The table below holds the refractive index and minimum optical phonon frequency of 11 crystals that contain antimony, obtained from r2SCAN calculations performed in the unnamed code.

| crystal | long-wavelength refractive index | min. optical phonon at Γ (cm⁻¹) |
|---|---|---|
| BSbO4 (I4_1/amd) | 2.038 | 153 |
| ScAlSb2O6 (R3m) | 2.127 | 72 |
| NbAl2SbO8 (Cm) | 1.914 | 121 |
| PbSb2O6 (P-31m) | 2.020 | 74 |
| SrBiSbO6 (P312) | 1.914 | 110 |
| NbGa2SbO8 (Cm) | 1.998 | 104 |
| Ba2LaSbO6 (Fm-3m) | 1.999 | -110 |
| Ba2LuSbO6 (Fm-3m) | 2.006 | 71 |
| NbSbO4 (Pna2_1) | 2.370 | 45 |
| Sr2Sb2S3O2 (C2/m) | 2.802 | -72 |
| TiCoSb (half-Heusler) | 4.294 | 237 |

The refractive index varies without a discernible dependence on the minimum optical phonon frequency. In the table of phonon frequencies, a negative value represents an imaginary frequency. Such a mode shows that the structure is unstable in the given form.